## Distance to the site's neighbours, change in volume per atom and substitution energy of point defects in crystals that contain selenium

I ran rVV10 calculations in the unnamed code for 11 point defects in crystals that contain selenium, and the table gives the resulting distance to the site's neighbours, change in volume per atom and substitution energy.

```
crystal	crystal structure	defect	mean distance to neighbours (Å)	change in volume (%)	substitution energy (eV)
WMo3Te6Se2	Imm2	Sb-doped, cell of 24 atoms	2.78	-0.01	1.548
Ge2Sb4Te7Se	Cm	Bi-doped, cell of 28 atoms	3.16	0.59	-0.223
WSe2	P6_3/mmc	Al-doped, cell of 24 atoms	2.57	1.51	2.236
SnSe2	CdI2 type	Ir-doped, cell of 27 atoms	2.55	-3.01	-0.268
HgSe	P3_221	Pt-doped, cell of 24 atoms	2.52	-2.96	0.651
VSe2	CdI2 type	Sb-doped, cell of 27 atoms	2.83	0.47	1.148
TiSe2	CdI2 type	Mo-doped, cell of 27 atoms	2.60	-0.60	2.389
Mo4Te4Se3S	P3m1	Sb-doped, cell of 36 atoms	2.81	-0.43	0.967
WMo3Te7Se	P3m1	Cl-doped, cell of 48 atoms	2.55	-0.78	-0.361
InSe	P6_3/mmc	Ga-doped, cell of 32 atoms	2.58	-1.19	-0.045
Bi4Se3	R-3m	Cl-doped, cell of 28 atoms	3.00	0.38	-0.406
```

The distance to the site's neighbours ranged from 2.52 Å for Pt-doped HgSe up to 3.16 Å for Bi-doped Ge2Sb4Te7Se. There was a general tendency for a larger distance to the site's neighbours to go with a larger change in volume per atom. One exception was Sb-doped Mo4Te4Se3S: its distance to the site's neighbours was larger than that of Al-doped WSe2 (2.81 Å against 2.57 Å), yet its change in volume per atom was smaller (-0.43 % against 1.51 %). With almost equal distance to the site's neighbours, 2.57 Å for Al-doped WSe2 and 2.55 Å for Cl-doped WMo3Te7Se, the two still differed clearly in change in volume per atom, 1.51 % against -0.78 %.

The defects were neutral, and their energies were for atoms exchanged with the pure elements.